For 10 films with (11-20) faces, the minimum direct gap, ionisation energy and electron affinity were calculated with HSE06, using VASP, and are collected in the table. The geometries used here were obtained from an earlier relaxation with PBEsol.

```
crystal         crystal structure             film  minimum direct gap (eV)  ionisation energy (eV)  electron affinity (eV)
TiSiC2(11-20)                P3m1            8.1 Å                      1.9                     4.7                    2.90
Al2PN(11-20)                  R3m            5.2 Å                      1.7                     5.7                    4.08
KScO2(11-20)                 R-3m            4.8 Å                      3.3                     4.5                    1.24
InAlSb2(11-20)                R3m            6.7 Å                      0.8                     5.1                    4.57
ScGaN2(11-20)                P3m1            6.7 Å                      3.1                     5.1                    2.06
Mg3ZnO4(11-20)               R-3m            7.5 Å                      2.8                     5.6                    2.81
MgZnPI(11-20)                P3m1            4.3 Å                      3.3                     6.1                    2.96
In2SbAs(11-20)                R3m            4.5 Å                      2.1                     5.3                    3.36
AlP(11-20)               wurtzite            5.8 Å                      2.3                     6.3                    4.26
Ge(11-20)                P6_3/mmc  8.0 Å, H-capped                      2.4                     5.1                    3.00
```

InAlSb2(11-20) shows the largest electron affinity of the table and KScO2(11-20) the smallest. In general, the electron affinity is smaller where the minimum direct gap is larger.

Not all crystals follow this pattern. For MgZnPI(11-20), the minimum direct gap is 3.3 eV and thus larger than the 2.8 eV of Mg3ZnO4(11-20), while the electron affinity of MgZnPI(11-20) (2.96 eV) is larger than that of Mg3ZnO4(11-20) (2.81 eV). A mean electron affinity of 4.30 eV is found for the 3 crystals that contain aluminium. For the others, the mean is 2.62 eV.